## Band gaps of crystals of space group P3m1 that contain sulfur

For 9 crystals of space group P3m1 that contain sulfur, I computed the band gaps with VASP at the TPSS level, and the results are collected in the following table. All structures had first been relaxed using r2SCAN. The mean atomic mass follows directly from the formula and does not depend on the calculations.

```
crystal,mean atomic mass (u),band gap (eV)
Zn3SeS2,57,1.752
Zn4TeSeS2,67,0.469
ZnSn3S4,69,0.855
ZrHfSnS6,65,0.000
ZnCd5Se3S3,80,0.898
Hg4TeSeS2,134,0.000
MgZn5Se3S3,57,1.813
MgHg5Se3S3,113,0.000
Mg3ZnS4,33,2.934
```

Of the crystals in the table, 6 contain zinc. Their mean band gap is 1.454 eV, compared with 0.000 eV for the remaining ones. As a tendency, the band gap and the mean atomic mass run in opposite directions: the crystals whose band gap is larger mostly have a mean atomic mass that is lower. ZnCd5Se3S3 does not fit this tendency: its band gap is larger than that of ZrHfSnS6 (0.898 eV against 0.000 eV), yet its mean atomic mass is higher (80 u against 65 u).